## Densities of states near the Fermi level across crystals that contain gold

We calculated the densities of states near the Fermi level for 6 crystals that contain gold, using rSCAN in Quantum ESPRESSO 7.5, and collected the results in the table that follows. All crystal structures had been relaxed with PBEsol before these calculations were run. The mean atomic mass is just the formula worked out, not something the calculations produce.

```
crystal  structure  DOS within 0.2 eV of the Fermi level (states/eV per atom)  mean atomic mass (u)
Cu2AgAu       Pmm2                                                        0.3                107.98
LiAu2    CdI2 type                                                        0.2                133.63
ZnAu     CsCl type                                                        0.2                131.18
ZnAu     NiAs type                                                        0.2                131.18
AuH       wurtzite                                                        0.1                 98.99
Ti2AuPd       Pmm2                                                        0.9                 99.78
```

Knowing the density of states near the Fermi level of a crystal here doesn't tell you much about its mean atomic mass, since the two aren't related in any obvious way. Of all the crystals here, the density of states near the Fermi level is highest for Ti2AuPd (0.9 states/eV per atom) and lowest for AuH (0.1 states/eV per atom).